Ionisation energy and electron affinity of films that contain lithium

The table below lists the ionisation energy and electron affinity of 9 films that contain lithium, calculated with PBEsol in Quantum ESPRESSO.

```
crystal           crystal structure    film  ionisation energy (eV)  electron affinity (eV)
Na3LiS4(11-20)                P-6m2   4.3 Å                   3.888                    2.26
BaLiTeF(100)                 P4/nmm   8.9 Å                   3.925                    1.90
Li3AgPCl(11-20)                 R3m   7.1 Å                   4.444                    2.66
LiScO2(001)                P4_12_12   8.2 Å                   5.075                    1.63
Li3AlGa2O6(010)                C2/m   4.3 Å                   5.373                    3.29
LiMnPO4(100)                    I-4  12.1 Å                   5.497                    3.85
LiAlO2(001)                P4_12_12  11.0 Å                   6.340                    2.48
LiGaPb2O6(10-10)              P-31m  18.7 Å                   6.394                    6.32
CaLi2GeO4(100)                I-42m  10.3 Å                   7.032                    3.43
```

In most cases, the crystals with the higher ionisation energy also showed the larger electron affinity. LiScO2(001) and Na3LiS4(11-20) went against the tendency. The ionisation energy was higher for LiScO2(001) (5.075 eV) than for Na3LiS4(11-20) (3.888 eV), while the electron affinity of LiScO2(001) (1.63 eV) was smaller than that of Na3LiS4(11-20) (2.26 eV). For the 6 crystals that contain oxygen, the mean electron affinity came to 3.50 eV, compared with 2.27 eV for the others.